# Comparing crystals of space group Pm by effective electron mass, minimum direct gap and effective hole mass

Here the calculated effective electron mass, minimum direct gap and effective hole mass are shown for 10 crystals of space group Pm. The values come from PBEsol calculations carried out in SIESTA 5.4.2. The crystal structures used here were relaxed beforehand with r2SCAN. The mean atomic mass follows from the formula of each crystal, so it is known before any calculation is run.

```
crystal,electron mass (mₑ),minimum direct gap (eV),hole mass (mₑ),mean atomic mass (u)
AlIn3N4,0.079,0.44,0.2,53
MgZnCd2Te4,0.090,1.03,0.2,103
Cd2Ag4GeSnS8,0.114,0.54,0.3,69
Sc3AlN4,0.551,1.58,0.4,27
Ga3AlN4,0.209,2.49,0.6,37
NaLiHf4Bi2O12,0.858,3.56,1.0,68
ZnGa2In2CdO8,0.165,0.90,1.2,48
Si3Ge2SnN8,0.392,2.66,1.3,33
MgZnGa2In2O8,0.215,1.71,1.9,42
Hf2SiPbO8,0.420,1.27,2.0,60
```

The two ends of the effective electron mass column are NaLiHf4Bi2O12, whose value of 0.858 mₑ is the largest, and AlIn3N4, whose value of 0.079 mₑ is the smallest. The minimum direct gap mostly follows the effective electron mass, so that a larger effective electron mass tends to come with a larger minimum direct gap.

Ga3AlN4 and Hf2SiPbO8 are one counterexample. The effective electron mass of Hf2SiPbO8 (0.420 mₑ) is larger than that of Ga3AlN4 (0.209 mₑ), but the minimum direct gap of Hf2SiPbO8 (1.27 eV) is smaller than that of Ga3AlN4 (2.49 eV). The 3 crystals that contain cadmium have a mean effective electron mass of 0.123 mₑ, against 0.389 mₑ for the rest. It should be kept in mind that some of these crystals exist only on paper, and calculations of this kind cannot show whether all of them can be made.